Calculated values of the lattice parameter c, band gap and elastic constant C44 are reported for 7 crystals of space group I-42m that contain nitrogen. All calculations were performed with VASP 6.6.1 at the PBEsol level.

```
crystal    c (Å)  band gap (eV)  C44 (GPa)
Al2GaBN4    8.32           2.98        203
BeAl2SiN4   8.46           3.27        195
GaAl3N4     8.81           3.27        172
Al4CN2O     8.98           1.85        148
Al4CSN2     9.17           0.76        124
Al4SeCN2    9.18           0.34        118
HfZnGa2N4   9.45           2.19         87
```

The highest elastic constant C44 is found for Al2GaBN4 (203 GPa), the lowest for HfZnGa2N4 (87 GPa). The ranking by lattice parameter c is the exact inverse of the ranking by elastic constant C44, without exception.